The table lists the work function, surface energy and density of states near the Fermi level of 12 films that contain oxygen, calculated with PBEsol in Quantum ESPRESSO 7.5.

```
crystal        crystal structure    film  work function (eV)  surface energy (J/m²)  DOS within 0.2 eV of the Fermi level (states/eV per atom)
BaSrRuO4(100)               I4mm   5.8 Å               3.186                   1.15                                                        1.0
Ti2O(10-10)            CdI2 type  15.3 Å               3.697                   2.89                                                        0.9
TiO(11-20)               WC type   8.4 Å               3.828                   2.46                                                        0.8
NbRuO4(100)                 Cmmm  13.0 Å               4.891                   1.11                                                        0.7
HfTaO4(101)               P4/mmm   8.6 Å               3.303                   1.10                                                        0.7
Mn2CoO3(001)                Immm  17.8 Å               3.793                   1.41                                                        0.6
IrO2(110)                   Pa-3   6.9 Å               5.277                   2.21                                                        0.6
IrWO4(100)                  Cmmm   9.8 Å               5.444                   1.89                                                        0.6
OsO2(001)                 rutile   8.0 Å               4.096                   2.32                                                        0.5
TiNbO4(100)                 Cmmm   6.6 Å               4.694                   0.64                                                        0.5
IrSnO4(110)               I4_1md   6.9 Å               6.250                   1.58                                                        0.4
WMoO4(100)                  Cmmm  13.9 Å               5.481                   1.70                                                        0.4
```

IrSnO4(110) and BaSrRuO4(100) mark the two ends of the range in work function, with 6.250 eV and 3.186 eV. Most crystals with a higher density of states near the Fermi level have a smaller work function, with some exceptions. Compare NbRuO4(100) and Mn2CoO3(001). With 0.7 states/eV per atom, the density of states near the Fermi level of NbRuO4(100) is higher than the 0.6 states/eV per atom of Mn2CoO3(001), yet its work function, 4.891 eV, is larger than 3.793 eV.